Crystals of four elements: maximum atomic spin moment and density of states near the Fermi level

The following maximum atomic spin moment and density of states near the Fermi level of 10 crystals of four elements come from calculations I ran in FLEUR MaX-R8.1 with PBEsol. I took the structures from an earlier relaxation at the PBE level. Note on the table: the mean atomic mass is taken from the formula and is not a calculated quantity.

```
crystal             max. spin moment of an atom (μB)  DOS within 0.2 eV of the Fermi level (states/eV per atom)  mean atomic mass (u)
TiFeNi3Pt3 (P-4m2)                               3.2                                                        0.5                 108.1
MnFePd5Pt (Pmmm)                                 3.8                                                        0.8                 104.7
FeCoNiPt (P4mm)                                  2.8                                                        0.9                  92.1
FeNi4Pd2Pt (P4mm)                                3.0                                                        1.2                  87.3
MnFe4Ni3Pt2 (P4mm)                               3.3                                                        0.8                  84.5
Co2Cu4PdPt (P4mm)                                1.8                                                        0.8                  84.2
FeCoNiPd (P4mm)                                  2.8                                                        1.0                  70.0
Hf2TiVN4 (P2/m)                                  0.8                                                        0.4                  64.0
MnFeCo3Ni3 (P-4m2)                               2.8                                                        1.1                  58.0
La2AlRuO6 (P4/mmm)                               0.0                                                        0.4                  50.2
```

Crystals with a larger maximum atomic spin moment mostly have a higher mean atomic mass as well. MnFe4Ni3Pt2 and FeCoNiPt go against this: MnFe4Ni3Pt2 has the larger maximum atomic spin moment of the two (3.3 μB against 2.8 μB), yet its mean atomic mass is lower (84.5 u against 92.1 u). The maximum atomic spin moment is largest for MnFePd5Pt and smallest for La2AlRuO6.